The following table gives the mean nearest-neighbour distance and ionisation energy for 9 films with (11-20) faces that contain oxygen. These values come from PBE calculations carried out in Quantum ESPRESSO 7.5.

```
crystal           crystal structure    film  mean nearest-neighbour distance (Å)  ionisation energy (eV)
La2SO2(11-20)                 P-3m1   8.1 Å                                 2.43                     4.2
SrHfCO(11-20)                   R3m   5.2 Å                                 2.23                     2.9
BaHgO2(11-20)                  R-3m   6.3 Å                                 2.13                     3.9
BaZrO2(11-20)                   R3m   5.6 Å                                 2.09                     2.1
ScInO3(11-20)                   R3c   8.2 Å                                 2.06                     6.5
MgZnCdO3(11-20)                P3m1   6.3 Å                                 1.99                     5.2
ScZnInO4(11-20)                 R3m   5.2 Å                                 1.98                     5.4
Na2TaNbO6(11-20)                R-3  11.1 Å                                 1.98                     6.4
Li2NbBiO6(11-20)                R-3   5.3 Å                                 1.95                     6.7
```

Crystals with a higher ionisation energy tend to have a smaller mean nearest-neighbour distance. Compared with BaZrO2(11-20), La2SO2(11-20) has a higher ionisation energy (4.2 eV against 2.1 eV) but a larger mean nearest-neighbour distance (2.43 Å against 2.09 Å), contrary to the trend. ScInO3(11-20) and ScZnInO4(11-20) likewise do not follow the tendency. The ionisation energy is higher for ScInO3(11-20) (6.5 eV) than for ScZnInO4(11-20) (5.4 eV), whereas the mean nearest-neighbour distance is larger for ScInO3(11-20) (2.06 Å) than for ScZnInO4(11-20) (1.98 Å). The highest ionisation energy in the set belongs to Li2NbBiO6(11-20), at 6.7 eV, while BaZrO2(11-20) has the lowest ionisation energy, at 2.1 eV.